### Elastic constant C44, elastic constant C11 and density in a set of crystals that contain nitrogen

For 11 crystals that contain nitrogen we calculated the elastic constant C44, elastic constant C11 and density with PBEsol, using VASP 6.6.1, and the results are collected in the following table.

```
crystal             C44 (GPa)  C11 (GPa)  density (g/cm³)
TaNb2N3 (R32)          241.56     625.75            10.62
Sc3AlN4 (P4/mmm)       178.80     442.03             4.27
V4CN3 (Pm-3m)          160.12     726.26             6.27
Y2ScAlN4 (R-3m)        120.20     347.45             5.29
TiMoN (P3m1)           103.67     458.73             7.30
Ti2MoN3 (I4/mmm)        97.18     519.37             6.81
VWN (R3m)               83.67     458.50            12.37
AlGa3As2N2 (P-4m2)      65.93     215.01             5.41
Mg4N (Pm-3m)            54.66     101.38             2.19
ScAlIn2N4 (P3m1)        52.66     233.45             5.34
NiN (zinc blende)       49.40     256.93             6.22
```

As a rule of thumb for this table, the elastic constant C11 is higher in crystals whose density is higher. The tendency does not hold everywhere. Compare VWN and V4CN3: the density is 12.37 g/cm³ for VWN and 6.27 g/cm³ for V4CN3, while the elastic constant C11 is 458.50 GPa for VWN and 726.26 GPa for V4CN3, so the elastic constant C11 of VWN is lower.